# Computed band gap and density of crystals of three elements

For 10 crystals of three elements, the band gap and density were computed at the PBE level with the unnamed code. The values are given in the table.

\begin{tabular}{lrr}
\hline
crystal & band gap (eV) & density (g/cm³) \\
\hline
Hf2SnO6 (P-3m1) & 2.4 & 9.46 \\
In3SbAs2 (P2) & 0.0 & 6.58 \\
TiSn3O8 (P-4m2) & 1.8 & 5.41 \\
Cr2AlC (P6\_3/mmc) & 0.0 & 5.35 \\
Zr3SnSe (P4/mmm) & 0.0 & 5.20 \\
Na2V2Te3 (P4/mmm) & 0.0 & 4.42 \\
NbVS3 (cubic perovskite) & 0.0 & 4.27 \\
GaAl3As4 (P-43m) & 1.0 & 3.97 \\
Si5GeC6 (C222) & 1.5 & 3.66 \\
Mg5ZnS6 (P31m) & 3.1 & 2.32 \\
\hline
\end{tabular}

We found no systematic connection between the band gap and the density here.